## Computed mean nearest-neighbour distance and formation energy for crystals of space group P2/m that contain oxygen

For 13 crystals of space group P2/m that contain oxygen, I calculated the mean nearest-neighbour distance and formation energy with MACE-MPA-0+D3(BJ) as implemented in MACE 0.3.16. The results are collected in the following table. Note on the mean atomic mass: it follows from the formula and does not depend on the calculations.

| crystal | mean atomic mass (u) | mean nearest-neighbour distance (Å) | formation energy (eV/atom) |
|---|---|---|---|
| Al2GaInCu4O8 | 39 | 1.89 | -1.7518 |
| HfSi2GeO8 | 36 | 1.82 | -2.7778 |
| MgZnH4O4 | 16 | 1.20 | -1.6344 |
| BaSrBi4O12 | 70 | 2.20 | -1.5894 |
| HfGeSn2O8 | 51 | 2.01 | -2.3386 |
| Cu7AuO4 | 59 | 1.86 | -0.3487 |
| BaSrP4O12 | 30 | 1.81 | -2.4963 |
| Zr2HfGeO8 | 47 | 2.02 | -3.1292 |
| SrCaLi8B4O12 | 16 | 1.65 | -2.6399 |
| ZnCdH4O4 | 25 | 1.22 | -1.2649 |
| BaSrAs4O12 | 40 | 1.94 | -1.9979 |
| Mg4HfSnO8 | 37 | 2.04 | -2.8500 |
| BaSrSb4O12 | 50 | 2.08 | -2.1641 |

The mean atomic mass and the mean nearest-neighbour distance mostly rise together in this table: a higher mean atomic mass usually goes with a larger mean nearest-neighbour distance. This does not hold for Cu7AuO4 and Mg4HfSnO8. Although the mean atomic mass of Cu7AuO4 is higher (59 u compared with 37 u), its mean nearest-neighbour distance of 1.86 Å is smaller than the 2.04 Å of Mg4HfSnO8.

The mean nearest-neighbour distance ranges from 1.20 Å for MgZnH4O4 to 2.20 Å for BaSrBi4O12. Replacing one element by the elements below it in the same group raises the mean nearest-neighbour distance at every step, as the series BaSrP4O12 1.81 Å, BaSrAs4O12 1.94 Å, BaSrSb4O12 2.08 Å, BaSrBi4O12 2.20 Å shows.

Calculations of this kind cannot tell whether every crystal listed here can be synthesised, and some are known only as computed structures.